## Volume per atom, electron–phonon coupling constant, elastic constant C11 and product of resistivity and mean free path of crystals of space group Pm-3m

Here are volume per atom, electron–phonon coupling constant, elastic constant C11 and product of resistivity and mean free path for 9 crystals of space group Pm-3m. Every value was calculated with PBEsol, using the unnamed code.

| crystal | volume per atom (Å³) | electron–phonon coupling λ | C11 (GPa) | resistivity × mean free path (×10⁻¹⁶ Ω m²) |
|---|---|---|---|---|
| Mg3InC | 17.70 | 0.32 | 120.54 | 12.8 |
| Sc3InO | 16.95 | 0.28 | 196.50 | 14.5 |
| Ti3CdC | 14.71 | 0.28 | 338.14 | 14.1 |
| La3YO | 26.43 | 0.62 | 92.16 | 13.7 |
| Sc3GaO | 15.92 | 0.31 | 224.59 | 14.0 |
| Y3GaO | 20.01 | 0.36 | 177.38 | 15.3 |
| Y3ScO | 22.13 | 0.78 | 90.02 | 12.7 |
| Hf4O | 17.63 | 0.39 | 239.07 | 10.5 |
| La3ScN | 26.33 | 0.69 | 105.63 | 10.8 |

There is a tendency for elastic constant C11 and volume per atom to move in opposite directions: where the elastic constant C11 is higher, the volume per atom is usually smaller. Compare La3YO with Y3ScO: La3YO has the higher elastic constant C11, 92.16 GPa against 90.02 GPa, while its volume per atom of 26.43 Å³ is larger than the 22.13 Å³ of Y3ScO. For Ti3CdC the volume per atom is 14.71 Å³, the smallest in the set, whereas La3YO reaches 26.43 Å³, the largest.